Computed mean nearest-neighbour distance and surface energy of films with (010) faces

We calculated the mean nearest-neighbour distance and surface energy of 9 films with (010) faces with PET-OMat-S in UPET. The table reports the results.

```
crystal        crystal structure   film  mean nearest-neighbour distance (Å)  surface energy (J/m²)
ZrHfC2(010)                 Pmmn  7.0 Å                                2.283                  1.669
TiVO4(010)                  Cmmm  9.9 Å                                1.901                  0.582
TiPdSi2(010)              P2_1/m  7.1 Å                                2.438                  1.266
VPt2(010)                   Immm  9.5 Å                                2.657                  2.536
ZnBeTeS(010)                  Cm  5.8 Å                                2.235                  0.266
Fe2Ni(010)                  Immm  5.1 Å                                2.473                  2.402
Ti5CN4(010)                 Immm  8.5 Å                                2.062                  1.134
WSiGe(010)                  Pmmn  4.0 Å                                2.584                  1.733
Hf2Ta3C5(010)               Immm  6.8 Å                                2.217                  1.413
```

The mean nearest-neighbour distance broadly follows the surface energy. Compare Ti5CN4(010) with ZnBeTeS(010). The surface energy is 1.134 J/m² for Ti5CN4(010) and 0.266 J/m² for ZnBeTeS(010). The mean nearest-neighbour distance, however, is 2.062 Å for Ti5CN4(010) and 2.235 Å for ZnBeTeS(010), so it is smaller for Ti5CN4(010). The mean nearest-neighbour distance ranges from 1.901 Å for TiVO4(010) to 2.657 Å for VPt2(010).